The table gives density of states near the Fermi level and mean nearest-neighbour distance of 9 single layers. These are calculated values, obtained with PW91 in Quantum ESPRESSO 7.5.

| crystal | DOS within 0.2 eV of the Fermi level (states/eV per atom) | mean nearest-neighbour distance (Å) |
|---|---|---|
| SnTe2 | 0.520 | 2.979 |
| Ga2PbTe4 | 0.260 | 2.911 |
| ReMoTe4 | 0.373 | 2.720 |
| ReMoSe4 | 0.484 | 2.524 |
| ReSeS | 0.787 | 2.450 |
| ReMoS4 | 0.558 | 2.397 |
| NbIN | 0.850 | 2.376 |
| TaIN | 0.749 | 2.372 |
| VIN | 1.011 | 2.257 |

Crystals with a higher density of states near the Fermi level mostly have a smaller mean nearest-neighbour distance. Compare SnTe2 and ReMoTe4. Density of states near the Fermi level: 0.520 states/eV per atom and 0.373 states/eV per atom. Mean nearest-neighbour distance: 2.979 Å and 2.720 Å. So SnTe2 has the higher density of states near the Fermi level but the larger mean nearest-neighbour distance.